### Young's modulus, elastic constant C33 and elastic constant C44 in a set of crystals that contain manganese

The table below gives the Young's modulus, elastic constant C33 and elastic constant C44 of 9 crystals that contain manganese, calculated with MACE-MPA-0 in MACE 0.3.16.

```
crystal,structure,Young's modulus (GPa),C33 (GPa),C44 (GPa)
Mn2TeSe,P-4m2,38.81,57.87,18
Ti2MnAl2FePd2,P-4m2,157.96,176.34,82
MnFe2PtGe2,P3m1,65.13,80.81,21
Mn3Al5CdCu3,P4mm,92.23,99.36,83
TaMnFe4,P-6m2,209.84,295.74,74
Y2MnNiO6,P-6m2,148.64,211.08,80
MnMoB2,I-4m2,455.01,564.58,206
Mn6GaInC2,P4/mmm,223.46,275.73,85
MnFeCo3Ni3,P4mm,215.61,249.23,123
```

On balance, a higher elastic constant C33 goes with a higher Young's modulus in this set. One departure from the trend involves TaMnFe4 and Mn6GaInC2. The elastic constant C33 is 295.74 GPa for TaMnFe4 and 275.73 GPa for Mn6GaInC2, whereas the Young's modulus is 209.84 GPa and 223.46 GPa respectively, so the Young's modulus of TaMnFe4 is lower despite its higher elastic constant C33. At 455.01 GPa, the Young's modulus of MnMoB2 exceeds that of every other entry, and at 38.81 GPa, the Young's modulus of Mn2TeSe is below all the rest.